## Calculated longitudinal speed of sound, density, elastic constant C44 and transverse speed of sound of crystals of two elements

Each row gives the calculated longitudinal speed of sound, density, elastic constant C44 and transverse speed of sound for one of 7 crystals of two elements. The calculations used PET-OMat-S, run in UPET 0.3.1.

<table>
<tr><th>crystal</th><th>structure</th><th>longitudinal speed of sound (km/s)</th><th>density (g/cm³)</th><th>C44 (GPa)</th><th>transverse speed of sound (km/s)</th></tr>
<tr><td>TaNb</td><td>CsCl type</td><td>4.0</td><td>12.45</td><td>11.0</td><td>1.21</td></tr>
<tr><td>Mg2Pt</td><td>P6_222</td><td>4.1</td><td>7.04</td><td>19.6</td><td>2.13</td></tr>
<tr><td>CdO</td><td>wurtzite</td><td>4.4</td><td>6.24</td><td>24.4</td><td>1.89</td></tr>
<tr><td>Fe3Pd2</td><td>I4/mmm</td><td>4.8</td><td>9.38</td><td>14.4</td><td>2.24</td></tr>
<tr><td>PdSi</td><td>CsCl type</td><td>4.9</td><td>7.82</td><td>18.3</td><td>1.47</td></tr>
<tr><td>La2O3</td><td>P-4m2</td><td>5.1</td><td>5.73</td><td>37.1</td><td>2.82</td></tr>
<tr><td>AlRu</td><td>CsCl type</td><td>6.4</td><td>7.84</td><td>123.6</td><td>3.50</td></tr>
</table>

A higher elastic constant C44 generally goes with a higher transverse speed of sound. Compare CdO and Fe3Pd2. The elastic constant C44 is higher for CdO (24.4 GPa) than for Fe3Pd2 (14.4 GPa), while the transverse speed of sound is lower for CdO (1.89 km/s) than for Fe3Pd2 (2.24 km/s). At the two ends of the range in elastic constant C44 stand AlRu, with 123.6 GPa, and TaNb, with 11.0 GPa.